Each row gives the density of states near the Fermi level, minimum optical phonon frequency, formation energy and mean nearest-neighbour distance of one of 7 crystals that contain zirconium, as calculated with PBE in the unnamed code.

```
crystal    structure  DOS within 0.2 eV of the Fermi level (states/eV per atom)  min. optical phonon at Γ (cm⁻¹)  formation energy (eV/atom)  mean nearest-neighbour distance (Å)
ZrNbPb2O6      Fm-3m                                                       0.40                             -102                     -2.1885                                 2.21
Zr2Hf3N5        R-3m                                                       0.33                               83                     -1.6894                                 2.27
ZrTiSi2       Pmn2_1                                                       0.31                              155                     -0.8424                                 2.55
LiZrNbCo        Pmm2                                                       0.97                              -36                      0.1625                                 2.60
Zr2NbVSi4       Pmmm                                                       0.54                              -75                     -0.3859                                 2.61
ZrAgS2           R3m                                                       0.42                               39                     -0.9698                                 2.64
ZrTiSi2         Pmmm                                                       0.52                               32                     -0.5171                                 2.71
```

Where the formation energy is higher, the density of states near the Fermi level is mostly higher too. Compare ZrTiSi2 (Pmn2_1) with ZrNbPb2O6: formation energy -0.8424 eV/atom against -2.1885 eV/atom, density of states near the Fermi level 0.31 states/eV per atom against 0.40 states/eV per atom. The formation energy of ZrTiSi2 (Pmn2_1) is higher, yet its density of states near the Fermi level is lower.

The table reports imaginary phonon frequencies as negative values. If one occurs, the structure is not stable in the form considered.